A table of band gaps for crystals of space group P-43m

Using HSE06 in VASP, we calculated the band gaps of 15 crystals of space group P-43m, and the results are listed below. The structures used here had been relaxed beforehand with a different method, PBEsol. The column for mean atomic mass is taken from the formula of each crystal, not from the calculations.

| crystal | mean atomic mass (u) | band gap (eV) |
|---|---|---|
| GaAl3N4 | 25.84 | 4.638 |
| Al4AsN3 | 28.11 | 0.000 |
| Mg3ZnS4 | 33.32 | 4.152 |
| InB3P4 | 33.89 | 0.531 |
| Na7LiSe4 | 40.31 | 3.125 |
| Cu3AsS4 | 49.23 | 0.000 |
| Ge5C3 | 49.90 | 0.000 |
| InB3As4 | 55.87 | 0.478 |
| Al4SbAs3 | 56.81 | 1.397 |
| ZnCd3O4 | 58.33 | 1.223 |
| Al3InAs4 | 61.93 | 2.226 |
| Zn4Se3S | 66.31 | 2.662 |
| InB3Sb4 | 79.29 | 0.000 |
| Nb4Fe3RuSb4 | 93.94 | 1.130 |
| Nb4FeRu3Sb4 | 101.48 | 0.900 |

Knowing the band gap of a crystal in this set tells you little about its mean atomic mass. A mean band gap of 2.679 eV applies to the 3 crystals that contain zinc, against 1.202 eV for all other entries. Consider the series InB3P4 0.531 eV, InB3As4 0.478 eV, InB3Sb4 0.000 eV, where one element moves down its group. Each step lowers the band gap.